# Calculated effective hole mass and minimum direct gap of sheets that contain tungsten

The effective hole mass and minimum direct gap given below for 8 sheets that contain tungsten were obtained from r2SCAN+D3(BJ) calculations performed with GPAW 26.7.0.

\begin{tabular}{lrrr}
\hline
crystal & form & hole mass (mₑ) & minimum direct gap (eV) \\
\hline
WSeS & single layer & 0.4 & 1.846 \\
WMoTeSe3 & single layer & 0.5 & 1.422 \\
WS2 & 2 layers & 0.9 & 1.914 \\
W3MoS8 & 2 layers & 1.0 & 1.833 \\
W3SeS5 & 2 layers & 1.0 & 1.611 \\
WMo3S8 & 2 layers & 1.0 & 1.753 \\
W3MoTeS7 & 2 layers & 1.3 & 1.287 \\
WMoTe2S2 & 3 layers & 2.6 & 1.311 \\
\hline
\end{tabular}

Across the table, the effective hole mass is largest for WMoTe2S2 (2.6 mₑ) and smallest for WSeS (0.4 mₑ). In most cases, a crystal whose minimum direct gap is larger has an effective hole mass that is smaller. W3MoS8 and WMoTeSe3 provide a counterexample. The minimum direct gap of W3MoS8 is larger (1.833 eV against 1.422 eV), but the effective hole mass of W3MoS8 is larger (1.0 mₑ against 0.5 mₑ). With a minimum direct gap of 1.287 eV for W3MoTeS7 and 1.311 eV for WMoTe2S2, the two crystals are almost equal in this respect, but the effective hole mass is 1.3 mₑ for W3MoTeS7 and 2.6 mₑ for WMoTe2S2. Taking the 3 entries that contain selenium separately, we obtain a mean effective hole mass of 0.6 mₑ, against 1.4 mₑ for the rest of the table.